This table gives calculated values, not measured ones: the change in volume per atom, distance to the site's neighbours and substitution energy of 19 antimony-doped crystals, obtained with PBE+D3(BJ) in VASP 6.6.1.

| crystal | crystal structure | defect | change in volume (%) | mean distance to neighbours (Å) | substitution energy (eV) |
|---|---|---|---|---|---|
| WSe2 | P6_3/mmc | Sb-doped, cell of 24 atoms | 4.26 | 2.680 | 4.402 |
| NbWSeS3 | P3m1 | Sb-doped, cell of 24 atoms | 3.90 | 2.638 | 4.285 |
| TiPtSe4 | P-3m1 | Sb-doped, cell of 24 atoms | 2.55 | 2.738 | 2.674 |
| WMoS4 | R3m | Sb-doped, cell of 24 atoms | 2.45 | 2.757 | 2.463 |
| HfTi4Se10 | P-3m1 | Sb-doped, cell of 45 atoms | 2.19 | 2.730 | 3.312 |
| In4Te2SeS | P3m1 | Sb-doped, cell of 32 atoms | 1.89 | 2.796 | 1.575 |
| TaWSe2S2 | P-6m2 | Sb-doped, cell of 24 atoms | 0.40 | 2.803 | 2.024 |
| NbWSe4 | Pmma | Sb-doped, cell of 24 atoms | 0.34 | 2.816 | 1.778 |
| MoSe2 | P6_3/mmc | Sb-doped, cell of 24 atoms | 0.32 | 2.748 | 1.885 |
| TeSe | P3_221 | Sb-doped, +1.6% biaxial strain in the (0001) plane, cell of 24 atoms | −0.02 | 2.914 | 0.167 |
| TiMoTe2Se2 | P-6m2 | Sb-doped, −0.8% biaxial strain in the (0001) plane, cell of 24 atoms | −0.10 | 2.739 | 1.460 |
| Sn2TeSeS2 | P3m1 | Sb-doped, +1% biaxial strain in the (0001) plane, cell of 24 atoms | −0.11 | 3.024 | 0.574 |
| HfSe2 | CdI2 type | Sb-doped, −3% biaxial strain in the (0001) plane, cell of 27 atoms | −0.23 | 2.895 | 2.349 |
| ZrHfSe2S2 | Pm | Sb-doped, cell of 24 atoms | −0.43 | 2.914 | 2.517 |
| Se | P3_121 | Sb-doped, cell of 27 atoms | −0.46 | 2.662 | 0.012 |
| PtSnS4 | P-3m1 | Sb-doped, cell of 24 atoms | −0.54 | 2.637 | 0.737 |
| Bi3Se4 | R-3m | Sb-doped, cell of 28 atoms | −0.60 | 2.915 | 0.317 |
| Mo2TeS3 | P-6m2 | Sb-doped, cell of 36 atoms | −0.63 | 2.780 | 0.484 |
| ZrSeS | P-6m2 | Sb-doped, cell of 24 atoms | −1.78 | 2.997 | 1.903 |

Sb-doped WSe2 has the largest change in volume per atom in the table, at 4.26 %, and Sb-doped ZrSeS the smallest, at −1.78 %. The table shows a tendency for the change in volume per atom to increase along with the substitution energy. Sb-doped ZrSeS departs from this tendency: its substitution energy is higher than that of Sb-doped TeSe (1.903 eV against 0.167 eV), yet its change in volume per atom is smaller (−1.78 % against −0.02 %). Averaged over the 5 crystals that contain tungsten, the change in volume per atom is 2.27 %, compared with 0.15 % for the rest. Defect energies here are for neutral defects, with the pure elements as the reference for added or removed atoms.